### Calculated maximum zone-centre phonon frequency without LO shift, minimum optical phonon frequency and volume per atom for crystals of three elements

For 6 crystals of three elements, the maximum zone-centre phonon frequency without LO shift, minimum optical phonon frequency and volume per atom were calculated with PBE using ABINIT 10.8.3, and the results are given below. Unlike the other columns, the mean atomic mass was obtained from the formula alone.

```
crystal                    max. phonon at Γ, no LO shift (cm⁻¹)  min. optical phonon at Γ (cm⁻¹)  volume per atom (Å³)  mean atomic mass (u)
Cs2SnCl6 (Fm-3m)                                            280                            37.25                  34.6                 66.36
HfGeO4 (P-4m2)                                              694                            33.32                  10.9                 52.52
SrSnO3 (cubic perovskite)                                   651                            50.01                  13.8                 50.87
NbGaO4 (Cmmm)                                               774                           -67.39                  11.3                 37.77
Li2BrCl (R-3m)                                              365                            79.80                  19.0                 32.31
Li3NbS4 (P-43m)                                             472                           104.17                  28.4                 30.25
```

At 34.6 Å³, Cs2SnCl6 showed the largest volume per atom of the table. HfGeO4 showed the smallest volume per atom, at 10.9 Å³. Volume per atom and maximum zone-centre phonon frequency without LO shift tended to move in opposite directions: where the volume per atom was larger, the maximum zone-centre phonon frequency without LO shift was mostly lower.

Against this tendency, the maximum zone-centre phonon frequency without LO shift of NbGaO4 (774 cm⁻¹) was higher than that of HfGeO4 (694 cm⁻¹), even though its volume per atom was larger (11.3 Å³ against 10.9 Å³). The 3 crystals that contain oxygen had a mean volume per atom of 12.0 Å³, the others one of 27.3 Å³. The calculations used PBE, which usually gives slightly larger volumes than measured and hence slightly lower densities. In the phonon table, negative frequencies were used to denote imaginary frequencies. An imaginary frequency indicated that the structure was not stable in the form that was calculated.